## Table of volume per atom, elastic constant C11, shear modulus and elastic constant C44 for crystals that contain bismuth

For 13 crystals that contain bismuth, the table gives the volume per atom, elastic constant C11, shear modulus and elastic constant C44 as calculated with PBEsol in VASP.

```
crystal     structure  volume per atom (Å³)  C11 (GPa)  shear modulus (GPa)  C44 (GPa)
GdBi        rock salt                 31.16      142.1                31.20       18.3
LaBi        rock salt                 35.20      133.7                28.36       16.1
BiPO4          I4_1/a                 11.69      221.6                33.26       37.5
Cs2AgBiCl6      Fm-3m                 30.40       48.8                10.08        8.1
GaIn2Bi3        I-4m2                 35.82       59.9                14.97       19.5
Na3BiSe4        I-43m                 25.66       32.0                 3.77        2.1
Ca2BiI           P3m1                 38.95       40.7                 5.08        1.0
BaPd2Bi2       P4/mmm                 26.63      104.5                23.74       18.9
Al4Bi2SbAs      P-4m2                 28.81       94.8                27.32       34.2
Y2CoAgBi2         R3m                 23.54      130.0                40.83       46.8
LiBiH6            R-3                  9.78       36.0                12.45       17.1
PtBiSe          P2_13                 22.33      165.8                36.05       31.8
Bi4Se3           R-3m                 29.60       79.9                20.88       30.0
```

The highest elastic constant C11 belongs to BiPO4 at 221.6 GPa, the lowest elastic constant C11 to Na3BiSe4 at 32.0 GPa. In most cases, a crystal with a higher elastic constant C11 also has a higher shear modulus. One exception is GdBi compared with Y2CoAgBi2: a higher elastic constant C11 (142.1 GPa against 130.0 GPa), but a lower shear modulus (31.20 GPa against 40.83 GPa).